For 10 crystals with the zinc-blende structure, the density and volume per atom were calculated with AFQMC. The calculations were performed with the unnamed code with VASP 6.6.1, and the results are collected in the table. The mean atomic mass is given for reference and is derived from the chemical formula alone.

| crystal | density (g/cm³) | volume per atom (Å³) | mean atomic mass (u) |
|---|---|---|---|
| CdSe | 5.66 | 28.1 | 95.69 |
| SiGe | 3.96 | 21.1 | 50.36 |
| CdS | 4.81 | 24.9 | 72.23 |
| MgO | 2.80 | 12.0 | 20.15 |
| InP | 4.80 | 25.2 | 72.90 |
| BeS | 2.38 | 14.3 | 20.54 |
| ZnS | 4.10 | 19.7 | 48.72 |
| BeSe | 4.32 | 16.9 | 43.99 |
| BeO | 2.99 | 6.9 | 12.51 |
| ZnSe | 5.29 | 22.7 | 72.18 |

Of the crystals listed, CdSe has the highest density (5.66 g/cm³) and BeS the lowest density (2.38 g/cm³). The volumes per atom and densities in the table are broadly correlated: crystals with a larger volume per atom mostly show a higher density. One deviation from the trend is found when SiGe is compared with BeSe: with a larger volume per atom (21.1 Å³ against 16.9 Å³), SiGe nevertheless has a density that is lower (3.96 g/cm³ against 4.32 g/cm³). Densities follow from the mean atomic mass and the volume per atom: the mass in u is divided by the volume in Å³, and the result is multiplied by 1.6605 to convert it to g/cm³. When the crystals are divided according to whether they contain selenium, the mean density is 5.09 g/cm³ for the 3 that do and 3.69 g/cm³ for those that do not.